In this section we turn to 15 crystals that contain aluminium, whose formation energy, effective hole mass and minimum direct gap were calculated with PBEsol using VASP and are set out in the table below.

```
crystal             formation energy (eV/atom)  hole mass (mₑ)  minimum direct gap (eV)
Ca2AlAgTe4 (I-42m)                      -0.773            2.29                     1.73
YScAl2N4 (Pm)                           -1.439            1.75                     2.66
YV2AlO8 (I-4)                           -2.730            1.63                     2.06
LuYAl2O6 (P2_1/c)                       -3.176            1.16                     2.82
AlInB2N4 (P3m1)                         -0.481            0.85                     0.88
Al4InN5 (R-3m)                          -1.004            0.64                     3.23
Al2Au2SeS3 (C2)                         -0.579            0.63                     1.86
CaTiAl2O6 (P4/mmm)                      -2.739            0.60                     0.89
ScAl2In3N6 (C2/m)                       -0.625            0.52                     2.22
AlGaIn2Se6 (P1)                         -0.574            0.40                     0.77
Al3AsP2 (Cc)                            -0.525            0.31                     1.56
ScAl2InSb4 (Pmm2)                       -0.136            0.31                     0.82
YAlInN3 (I4mm)                          -0.836            0.30                     1.00
Al5GaAs5P (Cm)                          -0.434            0.22                     1.56
AlTlAsP (Cc)                            -0.151            0.09                     0.40
```

The formation energy and the minimum direct gap tend to run in opposite directions: where the formation energy is higher, the minimum direct gap is mostly smaller. The tendency does not hold everywhere. Compared with CaTiAl2O6, ScAl2In3N6 has the higher formation energy (-0.625 eV/atom against -2.739 eV/atom) but a minimum direct gap that is larger, 2.22 eV against 0.89 eV. The highest formation energy in the table belongs to ScAl2InSb4 and the lowest to LuYAl2O6, the two values being -0.136 eV/atom and -3.176 eV/atom.